Point defects in crystals that contain phosphorus: distance to the site's neighbours, change in volume per atom and substitution energy

The table below lists distance to the site's neighbours, change in volume per atom and substitution energy for 10 point defects in crystals that contain phosphorus. All values were calculated at the PBEsol level with VASP 6.6.1.

| crystal | crystal structure | defect | mean distance to neighbours (Å) | change in volume (%) | substitution energy (eV) |
|---|---|---|---|---|---|
| TaNbP2 | Imm2 | W-doped, cell of 36 atoms | 2.4908 | -0.43 | 0.925 |
| Al6AsP5 | Cm | Si-doped, cell of 36 atoms | 2.4222 | 0.74 | 2.630 |
| InP | zinc blende | Pd-doped, cell of 32 atoms | 2.3365 | -1.66 | 1.518 |
| Al2GaIn2P5 | R3m | Sb-doped, cell of 30 atoms | 2.6069 | 1.79 | 0.717 |
| GaP | I-4m2 | Sn-doped, +2.4% biaxial strain in the (001) plane, cell of 32 atoms | 2.5277 | 0.50 | 1.663 |
| GaAlP2 | R3m | Te-doped, +4.5% biaxial strain in the (0001) plane, cell of 28 atoms | 2.7062 | 0.40 | 0.910 |
| Ga2SbP | P-4m2 | As-doped, cell of 32 atoms | 2.4956 | 0.76 | 0.017 |
| In4SbP3 | P-43m | S-doped, cell of 32 atoms | 2.6587 | 0.60 | -0.137 |
| Sr2PH | P3m1 | Ba-doped, cell of 36 atoms | 3.0732 | 0.65 | -0.031 |
| Ti2SbP | P6_3/mmc | Ge-doped, cell of 32 atoms | 2.6947 | -1.10 | 0.434 |

Sb-doped Al2GaIn2P5 has the largest change in volume per atom in this set (1.79 %). The smallest value is that of Pd-doped InP (-1.66 %). Within this set, the change in volume per atom does not follow the substitution energy in any evident way. For the 3 crystals in the table that contain aluminium, the change in volume per atom averages 0.98 %. The remaining crystals average -0.10 %.